# Ionisation energy, electron affinity and surface energy for a set of films that contain oxygen

This table holds calculated ionisation energy, electron affinity and surface energy for 10 films that contain oxygen. The method is PBEsol, the program VASP 6.6.1.

| crystal | crystal structure | film | ionisation energy (eV) | electron affinity (eV) | surface energy (J/m²) |
|---|---|---|---|---|---|
| LiCuO2(100) | C2/m | 10.0 Å | 6.1 | 5.8 | 0.3 |
| TiO2(10-11) | P6_222 | 7.8 Å | 7.9 | 4.5 | 0.3 |
| ZnO(001) | rock salt | 14.9 Å | 5.2 | 4.4 | 0.7 |
| AlInCu2O4(11-20) | P-3m1 | 6.1 Å | 4.8 | 4.2 | 0.8 |
| TaInO4(010) | P2/c | 5.8 Å | 7.2 | 4.3 | 0.9 |
| Ba2ZrO4(100) | I4/mmm | 10.4 Å | 3.8 | 1.1 | 0.9 |
| InCuO2(11-20) | P6_3/mmc | 8.3 Å | 4.6 | 4.3 | 1.0 |
| ZrGeO4(010) | P2_1/c | 4.7 Å | 7.5 | 4.6 | 1.1 |
| LiGeBO4(100) | I-4 | 6.8 Å | 5.8 | 3.3 | 1.3 |
| InHO2(100) | Pmn2_1 | 8.2 Å | 6.3 | 4.7 | 1.3 |

Sorting by electron affinity leaves the surface energy without any clear pattern.